Here is what I got for 9 crystals of the Cu3Au type that contain gold. The table lists their product of resistivity and mean free path, mean nearest-neighbour distance and Drude plasma energy, all calculated with PBE in GPAW.

```
crystal  resistivity × mean free path (×10⁻¹⁶ Ω m²)  mean nearest-neighbour distance (Å)  Drude plasma energy (eV)
AuPd3                                         7.038                                 2.83                      6.08
Au3Pd                                         9.976                                 2.91                      6.88
AuSn3                                         9.746                                 3.28                      7.78
CdAu3                                         9.161                                 2.98                      8.31
AgAu3                                         9.678                                 2.94                      8.03
Cu3Au                                         9.347                                 2.68                      7.30
LiAu3                                        12.206                                 2.88                      6.39
Ag3Au                                         9.741                                 2.93                      8.24
CuAu3                                        10.431                                 2.87                      7.17
```

As a rough trend, the entries with a larger mean nearest-neighbour distance also have a higher Drude plasma energy. It doesn't hold for every pair. For LiAu3 I get a mean nearest-neighbour distance of 2.88 Å and a Drude plasma energy of 6.39 eV, for Cu3Au a mean nearest-neighbour distance of 2.68 Å and a Drude plasma energy of 7.30 eV, so LiAu3 has the larger mean nearest-neighbour distance but its Drude plasma energy is lower. Of all the entries, AuSn3 comes out with the largest mean nearest-neighbour distance (3.28 Å), while the smallest mean nearest-neighbour distance belongs to Cu3Au (2.68 Å).